A table of films that contain oxygen with their ionisation energy, electron affinity and minimum direct gap

Let us work through a set of 6 films that contain oxygen. Their ionisation energy, electron affinity and minimum direct gap were calculated with VASP at the HSE12 level and are listed below. All crystal structures were first relaxed with HSE06, and the calculations were then done on those structures.

| crystal | crystal structure | film | ionisation energy (eV) | electron affinity (eV) | minimum direct gap (eV) |
|---|---|---|---|---|---|
| SrO2(100) | Cmcm | 12.9 Å | 5.38 | 1.0 | 4.434 |
| TaNO(110) | P2_1/c | 7.0 Å | 6.26 | 3.0 | 3.414 |
| HfO2(110) | P2_1/c | 7.2 Å | 7.35 | 1.5 | 5.839 |
| Li3AlGa2O6(010) | Cm | 9.2 Å | 7.37 | 3.3 | 4.052 |
| SnO2(101) | rutile | 10.7 Å | 8.65 | 5.9 | 2.745 |
| GaHO2(010) | Pnma | 4.5 Å | 10.06 | 4.9 | 5.287 |

In most rows, the electron affinity is larger when the ionisation energy is higher. This is a tendency rather than a strict rule. An exception appears with HfO2(110) and TaNO(110). Although HfO2(110) has the higher ionisation energy (7.35 eV against 6.26 eV), its electron affinity of 1.5 eV is smaller than the 3.0 eV of TaNO(110). The highest ionisation energy in the table belongs to GaHO2(010) (10.06 eV). The lowest belongs to SrO2(100) (5.38 eV).